**Calculated maximum shift of a host atom, defect formation energy and density of states near the Fermi level of point defects in crystals that contain selenium**

Using PBE+D3(BJ) as implemented in VASP 6.6.1, we obtain the maximum shift of a host atom, defect formation energy and density of states near the Fermi level of 9 point defects in crystals that contain selenium, shown in the table.

| crystal | crystal structure | defect | max. shift of a host atom (Å) | defect formation energy (eV) | DOS within 0.4 eV of the Fermi level (states/eV per atom) |
|---|---|---|---|---|---|
| TaMo3Se2S6 | P3m1 | Se-on-S antisite (site 1 of 6), cell of 36 atoms | 0.049 | 0.476 | 0.18 |
| TaMoSe3S | P3m1 | H interstitial, cell of 25 atoms | 0.038 | -0.751 | 0.27 |
| ZrHfTe2Se2 | P3m1 | Li interstitial, cell of 25 atoms | 0.141 | -1.615 | 0.28 |
| Nb2W2Se5S3 | P3m1 | Nb vacancy (next to 6 Se), cell of 35 atoms | 0.115 | 4.399 | 0.35 |
| GeSnSe4 | P-3m1 | Sn-on-Se antisite (next to 3 Sn), cell of 24 atoms | 0.327 | 0.080 | 0.36 |
| NbWSe2S2 | P3m1 | Se vacancy (next to 3 W), cell of 23 atoms | 0.067 | 3.383 | 0.44 |
| TaMoSe2S2 | R3m | Ta-on-Mo antisite, cell of 24 atoms | 0.030 | -0.543 | 0.46 |
| Ti3TaSe8 | P-3m1 | Se vacancy (site 2 of 4), cell of 35 atoms | 0.300 | 2.425 | 0.46 |
| TaVSe4 | P-6m2 | Ta vacancy, cell of 23 atoms | 0.092 | 4.001 | 0.53 |

Of all crystals listed, the Sn-on-Se antisite in GeSnSe4 shows the largest maximum shift of a host atom, at 0.327 Å, while the Ta-on-Mo antisite in TaMoSe2S2 shows the smallest, at 0.030 Å. No consistent trend links the maximum shift of a host atom to the defect formation energy among the crystals listed. Separating the 5 crystals that contain sulfur from the rest gives mean values of maximum shift of a host atom of 0.060 Å and 0.215 Å, respectively.